Bulk modulus and density for a set of crystals that contain phosphorus

Listed: bulk modulus and density of 7 crystals that contain phosphorus, computed with PBEsol in the unnamed code.

| crystal | structure | bulk modulus (GPa) | density (g/cm³) |
|---|---|---|---|
| CdAsP | I2_12_12_1 | 48.25 | 5.24 |
| Ga3InSb2AsP | Cm | 58.03 | 5.34 |
| Sr3BPO3 | P6_3/mmc | 60.01 | 3.93 |
| Si3P4 | P31c | 64.81 | 2.48 |
| AlGaSbP | P222_1 | 65.77 | 4.27 |
| AlGa3SbAs2P | Pm | 68.09 | 4.78 |
| TaNbMoP3 | P3m1 | 215.99 | 8.52 |

At 8.52 g/cm³, the density of TaNbMoP3 is the highest in the table. The lowest is that of Si3P4, at 2.48 g/cm³. In this table, the density does not follow the bulk modulus in any clear way.